### Calculated densities of states near the Fermi level for crystals that contain boron

The table listed the densities of states near the Fermi level of 17 crystals that contain boron, calculated with WC in FLEUR. The geometries used here came from an earlier relaxation with PBEsol. The column of mean atomic masses was obtained from the formulas, not from the calculations.

```
crystal   structure  mean atomic mass (u)  DOS within 0.2 eV of the Fermi level (states/eV per atom)
YB2          P6/mmm                  36.8                                                       0.33
AlRe2B2        Cmmm                  84.2                                                       0.31
CoNiB          Fmmm                  42.8                                                       0.87
InBP2          P3m1                  46.9                                                       0.14
LaRh3B        Pm-3m                  91.7                                                       0.72
CrB        I4_1/amd                  31.4                                                       0.52
ZrB2         P6/mmm                  37.6                                                       0.10
AlB2AsP2       P3m1                  30.9                                                       0.23
VB2          P6/mmm                  24.2                                                       0.39
Ta3B4          Immm                  83.7                                                       0.26
MnB2         P6/mmm                  25.5                                                       0.31
Sc2BC2       I4/mmm                  24.9                                                       0.37
TiB2         P6/mmm                  23.2                                                       0.13
W2SiB         P-6m2                 101.6                                                       0.59
NiB            Pnma                  34.8                                                       0.40
Co2B         I4/mcm                  42.9                                                       1.05
ReB2       P6_3/mmc                  69.3                                                       0.21
```

In these data, the mean atomic mass did not follow the density of states near the Fermi level in any recognisable way. Of the crystals listed, Co2B had the highest density of states near the Fermi level, 1.05 states/eV per atom, and ZrB2 had the lowest density of states near the Fermi level, 0.10 states/eV per atom.